Table of crystals of two elements with their computed minimum direct gaps

What you see in the table are the minimum direct gaps of 8 crystals of two elements, calculated with HSEsol using VASP 6.6.1. The crystal structures were relaxed beforehand with PBE, and these calculations start from those structures. The mean atomic mass is not a calculated result. It follows directly from the formula.

<table>
<tr><th>crystal</th><th>minimum direct gap (eV)</th><th>mean atomic mass (u)</th></tr>
<tr><td>CsI (CsCl type)</td><td>4.63</td><td>129.91</td></tr>
<tr><td>KI (CsCl type)</td><td>4.52</td><td>83.00</td></tr>
<tr><td>PbF2 (fluorite)</td><td>5.82</td><td>81.73</td></tr>
<tr><td>HfO2 (Pbca)</td><td>5.83</td><td>70.16</td></tr>
<tr><td>RbCl (rock salt)</td><td>6.02</td><td>60.46</td></tr>
<tr><td>TiO2 (fluorite)</td><td>3.21</td><td>26.62</td></tr>
<tr><td>TiO2 (Pbca)</td><td>3.81</td><td>26.62</td></tr>
<tr><td>MgO (rock salt)</td><td>6.07</td><td>20.15</td></tr>
</table>

The minimum direct gap spans from 3.21 eV for TiO2 (fluorite) up to 6.07 eV for MgO. In this table there is no clear connection between the mean atomic mass and the minimum direct gap. KI (83.00 u) and PbF2 (81.73 u) are close in mean atomic mass. In minimum direct gap they are clearly apart, at 4.52 eV and 5.82 eV.